### Calculated effective hole mass, volume per atom and minimum direct gap of crystals of three elements

The effective hole mass, volume per atom and minimum direct gap of 13 crystals of three elements were calculated with PBE in VASP and are tabulated below. Mean atomic mass is fixed by the formula and needs no calculation.

```
crystal  structure  hole mass (mₑ)  mean atomic mass (u)  volume per atom (Å³)  minimum direct gap (eV)
In8AsP7         Cm           0.069                  75.6                  26.8                      0.3
CsSnI3      P4/mbm           0.092                 126.5                  49.0                      0.6
AlCuSe2      I-42d           0.336                  62.1                  22.3                      0.9
NbInC2      P6_3mc           0.751                  57.9                  15.7                      1.0
Pb7SeS6        R3m           0.760                 123.0                  35.9                      1.3
RbBiS2        R-3m           0.961                  89.6                  29.5                      1.7
SnPbO3        C2/m           1.169                  74.8                  15.1                      1.6
MgCN2         R-3m           1.218                  16.1                  11.2                      4.6
Hf5SiN8        I-4           1.250                  73.8                  13.1                      1.9
Y2TeS2      I4_1md           1.675                  73.9                  39.3                      1.9
Li2WO4      spinel           1.778                  37.4                  11.2                      4.6
Ta2PbO6         R3           2.390                  73.9                  14.1                      3.2
Na6PbO5       I4mm           3.252                  35.4                  14.4                      1.1
```

Crystals with a larger minimum direct gap generally have a larger effective hole mass. MgCN2 departs from this: its minimum direct gap is larger than that of Na6PbO5 (4.6 eV against 1.1 eV), yet its effective hole mass is smaller (1.218 mₑ against 3.252 mₑ).